Effective hole mass and mean nearest-neighbour distance of crystals of four elements

For 17 crystals of four elements, the effective hole mass and mean nearest-neighbour distance were calculated with r2SCAN in the unnamed plane-wave code, and the results are collected below.

| crystal | hole mass (mₑ) | mean nearest-neighbour distance (Å) |
|---|---|---|
| Al2Ga2InAs5 (Imm2) | 0.192 | 2.478 |
| Cu2AgPSe4 (I-42m) | 0.204 | 2.348 |
| AlGa2AsP2 (P3m1) | 0.220 | 2.380 |
| Al3In2As3P2 (R3m) | 0.271 | 2.462 |
| Zn3CdSe2S2 (R3m) | 0.331 | 2.394 |
| Mg2AlAuTe4 (I-42m) | 0.442 | 2.690 |
| Al3CuAs2Se2 (P-4m2) | 0.499 | 2.431 |
| RbSr2AsBr2 (P-6m2) | 0.869 | 3.249 |
| Mg2Cd3Sn3O8 (C2) | 0.937 | 2.062 |
| BaSc2ZrO6 (P4/mmm) | 1.014 | 2.141 |
| Y2AlGaO6 (R3) | 1.142 | 1.966 |
| ScPSe2S2 (C2) | 1.216 | 2.174 |
| AlGa2InO6 (P-3m1) | 1.749 | 1.957 |
| Li2TaNbO6 (R3) | 1.865 | 1.924 |
| Mg2GaAuS4 (I-42m) | 1.871 | 2.354 |
| SrMnSO6 (P312) | 2.262 | 1.786 |
| Ti4SN4O (Cm) | 3.263 | 1.912 |

Among these crystals, SrMnSO6 has the smallest mean nearest-neighbour distance, 1.786 Å, and RbSr2AsBr2 the largest, 3.249 Å. Crystals with a larger effective hole mass tend to have a smaller mean nearest-neighbour distance.

One exception is RbSr2AsBr2, which has a larger effective hole mass than Cu2AgPSe4 (0.869 mₑ against 0.204 mₑ) but a larger mean nearest-neighbour distance (3.249 Å against 2.348 Å). Another counterexample follows from comparing Mg2GaAuS4 with Mg2Cd3Sn3O8. Although the effective hole mass of Mg2GaAuS4 is larger (1.871 mₑ against 0.937 mₑ), the mean nearest-neighbour distance of Mg2GaAuS4 is larger, with 2.354 Å compared with 2.062 Å for Mg2Cd3Sn3O8.